Collected below are the mean nearest-neighbour distance, density and formation energy of 9 crystals of space group I4mm that contain arsenic, obtained from r2SCAN calculations carried out with VASP. The column for mean atomic mass stands apart from the others, being derived from the formula rather than calculated.

| crystal | mean nearest-neighbour distance (Å) | density (g/cm³) | formation energy (eV/atom) | mean atomic mass (u) |
|---|---|---|---|---|
| SrPd2BiAs | 2.75 | 8.42 | -0.7010 | 117 |
| GaIn6As2P5 | 2.64 | 5.96 | -0.0797 | 76 |
| Ba2Pd4Bi3As | 2.83 | 8.77 | -0.6232 | 140 |
| Ca4BiAs | 3.10 | 4.05 | -1.0068 | 74 |
| Ca4SnAs | 3.11 | 3.29 | -0.8319 | 59 |
| SrPd2AsP | 2.60 | 7.19 | -0.8683 | 81 |
| In6BAs2P5 | 2.49 | 5.70 | 0.0499 | 72 |
| Ba2Pd4BiAs3 | 2.75 | 7.91 | -0.7672 | 113 |
| Ca4SbAs | 3.08 | 3.34 | -1.0758 | 59 |

The density ranges from 3.29 g/cm³ for Ca4SnAs to 8.77 g/cm³ for Ba2Pd4Bi3As. Broadly speaking, mean atomic mass and density move together: the crystals whose mean atomic mass is higher mostly show a higher density. Counter to this trend, the mean atomic mass of Ca4BiAs (74 u) is higher than that of In6BAs2P5 (72 u), and yet the density of Ca4BiAs (4.05 g/cm³) is lower than that of In6BAs2P5 (5.70 g/cm³). Of the two, Ca4BiAs has both the heavier atoms and the lower density. The volume per atom resolves this: 30.3 Å³ for Ca4BiAs, 20.9 Å³ for In6BAs2P5. With density defined as mass over volume per atom, the larger room per atom in Ca4BiAs accounts for the difference.